Point defects in crystals that contain lithium: gap between filled and empty levels and defect formation energy

Here we list gap between filled and empty levels and defect formation energy for 13 point defects in crystals that contain lithium. The calculations used PBE and were run in VASP.

```
crystal     crystal structure                                                                         defect  gap between filled and empty levels (eV)  defect formation energy (eV)
LiTaO3                    R3c                                               O interstitial, cell of 41 atoms                                     3.163                         1.809
LiTi2BiO6                Pmm2                            O vacancy (next to 2 Li and 2 Ti), cell of 29 atoms                                     0.070                         6.012
LiPbIO                   C2/m                                               I interstitial, cell of 25 atoms                                     0.283                         1.089
Na2LiGaAs2               Cmce                                     As vacancy (site 2 of 2), cell of 23 atoms                                     0.000                         2.280
LiNbMnO4               P4_322                                            Li-on-Mn antisite, cell of 28 atoms                                     0.000                        −1.469
LiGaAsI                   R3m                                              Ga interstitial, cell of 29 atoms                                     0.000                         1.660
LiNbO3                    R-3                                                   Nb vacancy, cell of 39 atoms                                     0.000                        15.870
NaLiTa2O4               P-3m1  Na-on-Ta antisite, −0.8% biaxial strain in the (0001) plane, cell of 32 atoms                                     0.000                         2.732
KLiTe                  P4/nmm            Te vacancy, −1% biaxial strain in the (001) plane, cell of 23 atoms                                     0.730                         3.983
LiHS                     Pcca                                      S vacancy (site 2 of 2), cell of 47 atoms                                     3.629                         2.324
LiBr                   I4/mmm     Li-on-Br antisite, +2% biaxial strain in the (001) plane, cell of 32 atoms                                     1.906                         7.809
LiNbO2               P6_3/mmc      Li interstitial, +1% biaxial strain in the (0001) plane, cell of 33 atoms                                     0.000                         2.617
Li2TaNbO6                Amm2                            O vacancy (next to 2 Li and 1 Ta), cell of 29 atoms                                     1.079                         5.405
```

The defect formation energy is almost equal for the As vacancy in Na2LiGaAs2 and the S vacancy in LiHS, at 2.280 eV and 2.324 eV. The gap between filled and empty levels is not: 0.000 eV for the As vacancy in Na2LiGaAs2, 3.629 eV for the S vacancy in LiHS. The gap between filled and empty levels does not follow the defect formation energy in any clear way in these data.

Each defect is neutral. The reference for added or removed atoms is the pure element.